Crystals of space group I4/m that contain oxygen: mean nearest-neighbour distance and band gap

This entry covers 8 crystals of space group I4/m that contain oxygen. Their mean nearest-neighbour distance and band gap come from PBE calculations run in SIESTA 5.4.2.

| crystal | mean nearest-neighbour distance (Å) | band gap (eV) |
|---|---|---|
| Ca2ZrTiO6 | 2.081 | 2.844 |
| Ba2CaWO6 | 2.159 | 2.814 |
| Sr2ZrTiO6 | 2.127 | 2.554 |
| Sr2ZnMoO6 | 2.087 | 2.265 |
| ZrTiPb2O6 | 2.138 | 2.153 |
| Sr2MgMoO6 | 2.090 | 2.091 |
| Ba2LaVO6 | 2.143 | 1.557 |
| Sr2NiIrO6 | 2.093 | 0.000 |

The mean nearest-neighbour distance ranges from 2.081 Å for Ca2ZrTiO6 up to 2.159 Å for Ba2CaWO6. The mean nearest-neighbour distance does not follow the band gap in any clear way here.

Whether all of these crystals can be made is not something these calculations show. A few of them exist only on paper.